## Crystals that contain iron and their calculated density of states near the Fermi level, net spin moment per atom and degree of spin polarisation near the Fermi level

The following table holds calculated values. It gives the density of states near the Fermi level, net spin moment per atom and degree of spin polarisation near the Fermi level for 7 crystals that contain iron. The calculations used PBE in FLEUR MaX-R8.1. Unlike the other columns, the mean atomic mass does not come from the calculations. It is read off the formula.

| crystal | mean atomic mass (u) | DOS within 0.2 eV of the Fermi level (states/eV per atom) | net moment per atom (μB) | degree of spin polarisation (%) |
|---|---|---|---|---|
| Fe4Co3 (R-3m) | 57.17 | 1.1 | 2.15 | 60.5 |
| Fe2Ni (CdI2 type) | 56.79 | 1.0 | 1.92 | 61.2 |
| Fe5Ni3Pt2 (R-3m) | 84.55 | 1.4 | 1.75 | 77.2 |
| Fe2Co7Pt (P3m1) | 71.93 | 1.0 | 1.70 | 66.9 |
| LuFePt (Imma) | 141.97 | 0.7 | 0.78 | 35.3 |
| FeNi4Ru3 (R-3m) | 74.23 | 1.5 | 0.54 | 14.6 |
| SrFeCO2 (P4/mmm) | 37.49 | 0.3 | 0.34 | 0.4 |

Fe5Ni3Pt2 has the highest degree of spin polarisation near the Fermi level in the table, at 77.2 %. SrFeCO2 has the lowest, at 0.4 %. Where the degree of spin polarisation near the Fermi level is higher, the net spin moment per atom is usually larger too. Compare Fe5Ni3Pt2 with Fe4Co3. The degree of spin polarisation near the Fermi level is higher for Fe5Ni3Pt2 (77.2 % against 60.5 %). The net spin moment per atom is smaller for Fe5Ni3Pt2 (1.75 μB against 2.15 μB). This runs against the tendency. The mean degree of spin polarisation near the Fermi level is 59.8 % for the 3 crystals that contain platinum. It is 34.2 % for all other crystals.